For 12 crystals that contain osmium, the density and mean nearest-neighbour distance given here were calculated with PET-OMAD-S, using UPET.

<table>
<tr><th>crystal</th><th>density (g/cm³)</th><th>mean nearest-neighbour distance (Å)</th></tr>
<tr><td>Mg2OsH6 (Fm-3m)</td><td>5.62</td><td>1.8349</td></tr>
<tr><td>OsTcO6 (P4/mmm)</td><td>6.15</td><td>1.8611</td></tr>
<tr><td>Ba2OsH6 (Fm-3m)</td><td>6.16</td><td>1.9760</td></tr>
<tr><td>Al13Os4 (C2/m)</td><td>7.14</td><td>2.5451</td></tr>
<tr><td>OsS2 (Pnnm)</td><td>9.24</td><td>2.3154</td></tr>
<tr><td>Al4Ru3Os (Im-3m)</td><td>9.44</td><td>2.5800</td></tr>
<tr><td>Al2NiOs (P4/mmm)</td><td>9.94</td><td>2.5437</td></tr>
<tr><td>OsSbSe (P2_1/c)</td><td>10.92</td><td>2.5037</td></tr>
<tr><td>Cr3Os (Pm-3n)</td><td>11.89</td><td>2.3629</td></tr>
<tr><td>OsSi (NiAs type)</td><td>12.61</td><td>2.4331</td></tr>
<tr><td>ZrTi2Os3 (P-3m1)</td><td>13.68</td><td>2.6617</td></tr>
<tr><td>YOs2 (P6_3/mmc)</td><td>14.83</td><td>2.7556</td></tr>
</table>

As a rule, though with some exceptions, the crystals with the larger mean nearest-neighbour distances also have the higher densities. Not every pair follows the pattern. For Al13Os4 and Cr3Os, the mean nearest-neighbour distances are 2.5451 Å and 2.3629 Å, so Al13Os4 has the larger mean nearest-neighbour distance, yet the densities are 7.14 g/cm³ and 11.89 g/cm³, and the density of Al13Os4 is the lower one. YOs2 shows the largest mean nearest-neighbour distance in the table (2.7556 Å), while the smallest belongs to Mg2OsH6 (1.8349 Å).